**Computed values of minimum direct gap and lattice parameter c for crystals of space group I-4m2 that contain nitrogen**

This table holds calculated minimum direct gap and lattice parameter c for 6 crystals of space group I-4m2 that contain nitrogen. I ran the calculations in ABINIT 10.8.3 at the LDA level.

```
crystal   minimum direct gap (eV)   c (Å)
Al2GaN3                     3.492  13.083
ScAl2N3                     2.389  13.548
Al2InN3                     1.959  13.611
Al3P2N                      0.804  14.785
Al2InP2N                    0.331  14.955
Al3As2N                     0.286  15.052
```

In this table the largest lattice parameter c belongs to Al3As2N, with 15.052 Å, and the smallest lattice parameter c to Al2GaN3, with 13.083 Å. If I rank the crystals by minimum direct gap and then by lattice parameter c, the second list is the first one reversed.